Computed effective electron mass and mean nearest-neighbour distance of single layers

Below are the effective electron mass and mean nearest-neighbour distance of 9 single layers. These were computed, not measured. We used PBE as run in GPAW 26.7.0.

| crystal | electron mass (mₑ) | mean nearest-neighbour distance (Å) |
|---|---|---|
| Sn2BrN | 0.250 | 2.3865 |
| WTe2 | 0.307 | 2.7359 |
| GeI2 | 0.239 | 3.0339 |
| Ga3Se2S | 0.183 | 2.4340 |
| Bi4Te5Se | 0.097 | 3.0526 |
| Ga6Se5S | 0.168 | 2.4554 |
| SnI2 | 0.274 | 3.2214 |
| PbI2 | 0.284 | 3.2749 |
| Zr3HfS8 | 0.451 | 2.5619 |

Knowing the effective electron mass did not help to predict the mean nearest-neighbour distance here. The two were not clearly related. The largest effective electron mass belonged to Zr3HfS8. It came to 0.451 mₑ. The smallest belonged to Bi4Te5Se, at 0.097 mₑ.